Table of electron affinity, minimum direct gap, surface energy and ionisation energy for films that contain calcium

For 19 films that contain calcium I computed electron affinity, minimum direct gap, surface energy and ionisation energy at the PBE level in Quantum ESPRESSO. The table gives the values.

```json
[
  {"crystal": "CaF2(111)", "crystal structure": "fluorite", "film": "6.4 Å", "electron affinity (eV)": 1.505, "minimum direct gap (eV)": 6.72, "surface energy (J/m²)": 0.4, "ionisation energy (eV)": 8.016},
  {"crystal": "Ca2PbF6(10-10)", "crystal structure": "P-3m1", "film": "10.4 Å", "electron affinity (eV)": 2.126, "minimum direct gap (eV)": 4.76, "surface energy (J/m²)": 0.5, "ionisation energy (eV)": 6.818},
  {"crystal": "CaZrO3(100)", "crystal structure": "Pnma", "film": "8.7 Å", "electron affinity (eV)": 2.303, "minimum direct gap (eV)": 3.78, "surface energy (J/m²)": 1.2, "ionisation energy (eV)": 6.010},
  {"crystal": "CaMgC4(010)", "crystal structure": "Cm", "film": "5.5 Å", "electron affinity (eV)": 3.408, "minimum direct gap (eV)": 2.49, "surface energy (J/m²)": 0.5, "ionisation energy (eV)": 5.880},
  {"crystal": "KCaCO3F(11-20)", "crystal structure": "P-6m2", "film": "10.3 Å", "electron affinity (eV)": 1.704, "minimum direct gap (eV)": 3.99, "surface energy (J/m²)": 0.4, "ionisation energy (eV)": 5.688},
  {"crystal": "CaH2(100)", "crystal structure": "Pnma", "film": "8.9 Å", "electron affinity (eV)": 2.266, "minimum direct gap (eV)": 3.43, "surface energy (J/m²)": 0.5, "ionisation energy (eV)": 5.432},
  {"crystal": "CaMg2Sn2S5(100)", "crystal structure": "I4/mmm", "film": "4.0 Å", "electron affinity (eV)": 2.979, "minimum direct gap (eV)": 2.23, "surface energy (J/m²)": 0.3, "ionisation energy (eV)": 5.136},
  {"crystal": "Ba2CaMoO6(110)", "crystal structure": "Fm-3m", "film": "6.0 Å", "electron affinity (eV)": 2.224, "minimum direct gap (eV)": 2.50, "surface energy (J/m²)": 0.8, "ionisation energy (eV)": 4.726},
  {"crystal": "CaHF(110)", "crystal structure": "half-Heusler", "film": "5.8 Å", "electron affinity (eV)": 0.976, "minimum direct gap (eV)": 4.14, "surface energy (J/m²)": 0.6, "ionisation energy (eV)": 4.650},
  {"crystal": "CaPbB4C4(100)", "crystal structure": "I422", "film": "8.1 Å", "electron affinity (eV)": 3.998, "minimum direct gap (eV)": 0.79, "surface energy (J/m²)": 1.9, "ionisation energy (eV)": 4.519},
  {"crystal": "CaAl2Ge2(11-20)", "crystal structure": "P-3m1", "film": "4.2 Å", "electron affinity (eV)": 3.599, "minimum direct gap (eV)": 0.91, "surface energy (J/m²)": 0.8, "ionisation energy (eV)": 4.379},
  {"crystal": "CaCd2As2(11-20)", "crystal structure": "P-3m1", "film": "8.9 Å", "electron affinity (eV)": 3.869, "minimum direct gap (eV)": 0.39, "surface energy (J/m²)": 0.6, "ionisation energy (eV)": 4.255},
  {"crystal": "CaO(001)", "crystal structure": "rock salt", "film": "9.7 Å", "electron affinity (eV)": 1.182, "minimum direct gap (eV)": 2.88, "surface energy (J/m²)": 0.7, "ionisation energy (eV)": 4.057},
  {"crystal": "Ca2PI(11-20)", "crystal structure": "R-3m", "film": "4.3 Å", "electron affinity (eV)": 2.378, "minimum direct gap (eV)": 1.69, "surface energy (J/m²)": 0.6, "ionisation energy (eV)": 3.997},
  {"crystal": "CaAl2Si2(11-20)", "crystal structure": "P-3m1", "film": "8.3 Å", "electron affinity (eV)": 3.482, "minimum direct gap (eV)": 0.86, "surface energy (J/m²)": 0.9, "ionisation energy (eV)": 3.926},
  {"crystal": "CaMg2Sb2(0001)", "crystal structure": "P-3m1", "film": "22.7 Å", "electron affinity (eV)": 2.824, "minimum direct gap (eV)": 1.58, "surface energy (J/m²)": 0.5, "ionisation energy (eV)": 3.907},
  {"crystal": "Ca4AsPI2(010)", "crystal structure": "C2/m", "film": "8.7 Å", "electron affinity (eV)": 2.488, "minimum direct gap (eV)": 1.38, "surface energy (J/m²)": 0.6, "ionisation energy (eV)": 3.871},
  {"crystal": "CaBe2CS(11-20)", "crystal structure": "P3m1", "film": "3.4 Å", "electron affinity (eV)": 1.747, "minimum direct gap (eV)": 1.11, "surface energy (J/m²)": 0.5, "ionisation energy (eV)": 2.861},
  {"crystal": "Ca2HN(11-20)", "crystal structure": "P-3m1", "film": "5.3 Å", "electron affinity (eV)": 1.870, "minimum direct gap (eV)": 0.78, "surface energy (J/m²)": 1.0, "ionisation energy (eV)": 2.598}
]
```

The minimum direct gap and the electron affinity tend to move in opposite directions: a larger minimum direct gap usually comes with a smaller electron affinity. An exception is CaMgC4(010): its minimum direct gap (2.49 eV) is larger than that of Ca2HN(11-20) (0.78 eV), yet its electron affinity (3.408 eV) is larger than that of Ca2HN(11-20) (1.870 eV). Among the entries, 4 crystals contain fluorine. Their mean electron affinity comes to 1.578 eV, while the remaining crystals give 2.708 eV.